For 11 crystals that contain chlorine, band gap and mean nearest-neighbour distance as calculated with revPBE using SIESTA 5.4.2.

```json
[
  {"crystal": "CsCl (CsCl type)", "band gap (eV)": 5.1, "mean nearest-neighbour distance (Å)": 3.6621},
  {"crystal": "Sr2Cl2O (Cmmm)", "band gap (eV)": 3.5, "mean nearest-neighbour distance (Å)": 2.7395},
  {"crystal": "Na2YAuCl6 (Fm-3m)", "band gap (eV)": 2.2, "mean nearest-neighbour distance (Å)": 2.8612},
  {"crystal": "LaCuNCl (R3m)", "band gap (eV)": 2.1, "mean nearest-neighbour distance (Å)": 2.0901},
  {"crystal": "LaCuAsCl (R3m)", "band gap (eV)": 1.9, "mean nearest-neighbour distance (Å)": 2.4286},
  {"crystal": "AgCl (zinc blende)", "band gap (eV)": 1.7, "mean nearest-neighbour distance (Å)": 2.6493},
  {"crystal": "CuCl (zinc blende)", "band gap (eV)": 0.9, "mean nearest-neighbour distance (Å)": 2.3858},
  {"crystal": "CuAgCl2 (P-4m2)", "band gap (eV)": 0.6, "mean nearest-neighbour distance (Å)": 2.4574},
  {"crystal": "Ti4HCl (P2/m)", "band gap (eV)": 0.0, "mean nearest-neighbour distance (Å)": 2.2781},
  {"crystal": "Ni4HCl (P2/m)", "band gap (eV)": 0.0, "mean nearest-neighbour distance (Å)": 1.9031},
  {"crystal": "CoNiPCl (P3m1)", "band gap (eV)": 0.0, "mean nearest-neighbour distance (Å)": 2.2410}
]
```

CsCl has the largest mean nearest-neighbour distance (3.6621 Å), and Ni4HCl has the smallest mean nearest-neighbour distance (1.9031 Å). Crystals with a larger band gap mostly have a larger mean nearest-neighbour distance. LaCuNCl and CuAgCl2 go against this. LaCuNCl has the larger band gap (2.1 eV against 0.6 eV) but a smaller mean nearest-neighbour distance (2.0901 Å against 2.4574 Å).